Crystals of four elements, calculated densities of states at the Fermi level

The table below lists the densities of states at the Fermi level of 9 crystals of four elements, calculated with rSCAN in VASP 6.6.1. The structures used here had been relaxed beforehand with PBEsol. The mean atomic mass in the table was taken from the formula, not calculated.

```
crystal             DOS at the Fermi level (states/eV per atom)  mean atomic mass (u)
BaSrMn2O6 (P4/mmm)                                         0.17                 43.08
TaWSi2Ge2 (Cm)                                             0.23                 94.37
BaSrTa2O6 (P4/mmm)                                         0.24                 68.28
BaSrNb2O6 (P4/mmm)                                         0.25                 50.68
TaMoSi2Ge2 (Cm)                                            0.26                 79.72
TaNbSi2Ge2 (Cm)                                            0.27                 79.21
TaVSi2Ge2 (Cm)                                             0.32                 72.22
LaYCF (R3m)                                                0.37                 64.71
LaPrCF (R3m)                                               0.44                 77.71
```

The density of states at the Fermi level ranged from 0.17 states/eV per atom for BaSrMn2O6 to 0.44 states/eV per atom for LaPrCF. In this table, the density of states at the Fermi level and the mean atomic mass showed no clear relation to each other. We split the table into the 3 crystals that contain oxygen and the rest. Their mean densities of states at the Fermi level were 0.22 states/eV per atom and 0.32 states/eV per atom.